**Calculated mean nearest-neighbour distance, band gap and density for crystals that contain scandium**

For 8 crystals that contain scandium, the table gives the mean nearest-neighbour distance, band gap and density as calculated with r2SCAN+rVV10 using the unnamed code.

| crystal | mean nearest-neighbour distance (Å) | band gap (eV) | density (g/cm³) |
|---|---|---|---|
| Mg3Sc (Cu3Au type) | 3.181 | 0.0 | 2.15 |
| LuScAu2Sn2 (P-4m2) | 2.810 | 0.2 | 10.26 |
| Sc2TeS2 (R3m) | 2.645 | 0.3 | 3.96 |
| YSc4N5 (Immm) | 2.245 | 0.3 | 4.69 |
| Y5Sc3In4N12 (I-4m2) | 2.302 | 0.9 | 6.35 |
| YScAl3GaN6 (C2) | 2.053 | 2.2 | 5.08 |
| Y2ScAlO6 (P-6m2) | 2.007 | 3.6 | 4.57 |
| ScZnAlO4 (Imma) | 1.952 | 4.0 | 4.52 |

The largest mean nearest-neighbour distance is found for Mg3Sc and the smallest for ScZnAlO4, with 3.181 Å and 1.952 Å. As a rule, the band gap is smaller where the mean nearest-neighbour distance is larger, with some exceptions. Y5Sc3In4N12 has a larger mean nearest-neighbour distance than YSc4N5 (2.302 Å against 2.245 Å). Its band gap, at 0.9 eV, is nevertheless larger than the 0.3 eV of YSc4N5.